## Lattice parameter a and formation energy of crystals of space group P6/mmm that contain tin

The lattice parameter a and formation energy were calculated for 8 crystals of space group P6/mmm that contain tin. The method is MACE-MPA-0. The program is MACE.

| crystal | a (Å) | formation energy (eV/atom) |
|---|---|---|
| In2Ni3Sn | 5.2233 | −0.215 |
| FeNiSn2 | 5.2906 | −0.099 |
| YMn6Sn6 | 5.5519 | −0.183 |
| LaYRu6Sn4 | 5.6995 | −0.150 |
| LaGdRu6Sn4 | 5.7172 | −0.154 |
| YMn6Ge2Sn4 | 5.4007 | −0.262 |
| FeSn | 5.2745 | −0.006 |
| MgCo6Sn6 | 5.3544 | −0.050 |

The lattice parameter a ranges from 5.2233 Å for In2Ni3Sn to 5.7172 Å for LaGdRu6Sn4. The formation energy varies without a clear pattern as the lattice parameter a changes. Among the crystals, 3 contain yttrium. On average, their lattice parameter a is 5.5507 Å. The remaining crystals average 5.3720 Å.